# Films with (11-20) faces: surface energy, ionisation energy, band gap and electron affinity

The table lists the surface energy, ionisation energy, band gap and electron affinity of 9 films with (11-20) faces, calculated with PBEsol in GPAW.

```
crystal           crystal structure    film  surface energy (J/m²)  ionisation energy (eV)  band gap (eV)  electron affinity (eV)
AlInO3(11-20)                   R3c   5.2 Å                    1.3                   6.467            1.7                     4.8
LaMg2TaO6(11-20)                R-3   5.6 Å                    1.0                   5.964            3.5                     2.5
GaAs(11-20)                wurtzite  12.0 Å                    0.6                   5.053            1.1                     4.0
AlInSbP(11-20)                 P3m1   8.5 Å                    0.5                   5.166            1.3                     3.8
KNaF2(11-20)                   R-3m   8.7 Å                    0.4                   5.823            4.8                     1.0
GeTe(11-20)                     R3m  16.6 Å                    0.4                   4.684            0.5                     4.1
GaCuTeS(11-20)                  R3m   4.0 Å                    0.3                   5.416            1.7                     3.7
Mg3HgTe3S(11-20)               P3m1  11.1 Å                    0.2                   5.362            1.5                     3.9
HgZnTe2(11-20)                 P3m1   8.9 Å                    0.2                   5.232            1.3                     3.9
```

As a rule, a higher ionisation energy goes with a larger band gap in this table. Compare AlInO3(11-20) and KNaF2(11-20): the ionisation energy is 6.467 eV against 5.823 eV, the band gap 1.7 eV against 4.8 eV, so AlInO3(11-20) combines a higher ionisation energy with a band gap that is smaller. The band gap ranges from 0.5 eV for GeTe(11-20) to 4.8 eV for KNaF2(11-20).